### Crystals that contain cobalt: calculated degree of spin polarisation near the Fermi level, density of states near the Fermi level and maximum atomic spin moment

The table below lists the degree of spin polarisation near the Fermi level, density of states near the Fermi level and maximum atomic spin moment of 14 crystals that contain cobalt, all calculated with PBEsol in Quantum ESPRESSO 7.5. All structures were relaxed with PBE before these calculations.

```
crystal      structure  degree of spin polarisation (%)  DOS within 0.2 eV of the Fermi level (states/eV per atom)  max. spin moment of an atom (μB)
FeCoPt            I4mm                             63.6                                                       0.96                              2.86
Mn2Co3Ni3         P4mm                              2.3                                                       1.39                              2.83
Mn2FeCo          F-43m                             65.4                                                       1.07                              2.66
MnFeCo6         P4/mmm                             29.6                                                       1.41                              2.61
Sr2MnCoO6       P4/mmm                             11.3                                                       0.56                              2.28
Co7Pd3            P3m1                             66.9                                                       0.92                              1.99
Co2NiIr           Pmm2                             33.5                                                       1.03                              1.93
CoNi2Cu           Cmmm                             74.0                                                       1.30                              1.82
Al2CoCu2           R3m                             41.1                                                       0.70                              1.17
ScCo2CuS4       P4/mmm                              2.7                                                       0.76                              0.55
TiAlCoNi          P4mm                              0.8                                                       0.90                              0.49
ZrCoH3            Cmcm                              4.3                                                       0.45                              0.42
Al2CoCu         P4/mmm                              1.7                                                       0.46                              0.37
Cd2Co3Ni3C2       P4mm                              7.7                                                       0.77                              0.30
```

Across the table, the density of states near the Fermi level ranges from 0.45 states/eV per atom for ZrCoH3 to 1.41 states/eV per atom for MnFeCo6. The maximum atomic spin moment and the density of states near the Fermi level broadly rise together: a larger maximum atomic spin moment usually comes with a higher density of states near the Fermi level. Sr2MnCoO6 and TiAlCoNi go against this tendency: with a maximum atomic spin moment of 2.28 μB, Sr2MnCoO6 exceeds TiAlCoNi (0.49 μB) in this respect, yet its density of states near the Fermi level, 0.56 states/eV per atom, is lower than that of TiAlCoNi, 0.90 states/eV per atom. FeCoPt and Mn2Co3Ni3 have nearly the same maximum atomic spin moment (2.86 μB and 2.83 μB), yet their density of states near the Fermi level differs clearly, 0.96 states/eV per atom against 1.39 states/eV per atom. Averaged over the 3 crystals that contain iron, the density of states near the Fermi level is 1.15 states/eV per atom, whereas the remaining crystals average 0.84 states/eV per atom.